Mean nearest-neighbour distance and density for a set of crystals of space group Pnma

We report calculated mean nearest-neighbour distance and density for 9 crystals of space group Pnma. Calculations used PET-MAD-S 1.6 in UPET. The mean atomic mass is not a calculated quantity. It follows directly from the chemical formula.

```
crystal  mean nearest-neighbour distance (Å)  density (g/cm³)  mean atomic mass (u)
PbCl2                                  2.852              5.7                  92.7
TlPbCl3                                2.956              5.8                 103.6
CaMgSi                                 2.845              2.2                  30.8
Ni2Si                                  2.309              7.6                  48.5
SrSi2                                  2.682              3.1                  47.9
PdSn                                   2.672              9.6                 112.6
PdGe                                   2.496              9.2                  89.5
PdSi                                   2.444              7.6                  67.3
Al2SiO5                                1.677              3.2                  20.3
```

Among the listed crystals, density is highest for PdSn (9.6 g/cm³) and lowest for CaMgSi (2.2 g/cm³). Crystals with a higher density tend to have a higher mean atomic mass. For Ni2Si and PbCl2 the trend does not hold: Ni2Si has the higher density (7.6 g/cm³, 5.7 g/cm³ for PbCl2), and its mean atomic mass of 48.5 u is lower than the 92.7 u of PbCl2. Density is the mean atomic mass divided by the volume per atom. For PbCl2 the volume per atom is 26.83 Å³, against 10.60 Å³ for Ni2Si, which makes PbCl2 less dense despite its heavier atoms. PdGe and TlPbCl3 also depart from the trend. PdGe has the higher density (9.2 g/cm³ against 5.8 g/cm³), but its mean atomic mass is lower than that of TlPbCl3 (89.5 u against 103.6 u). Despite heavier atoms, TlPbCl3 falls below PdGe in density. This follows from the larger volume per atom, 29.79 Å³ against 16.21 Å³, as density is the ratio of mean atomic mass to volume per atom. The 3 crystals that contain palladium have a mean density of 8.8 g/cm³, against 4.6 g/cm³ for the remainder. Along the series PdSi 7.6 g/cm³, PdGe 9.2 g/cm³, PdSn 9.6 g/cm³, the density increases at each step down the group.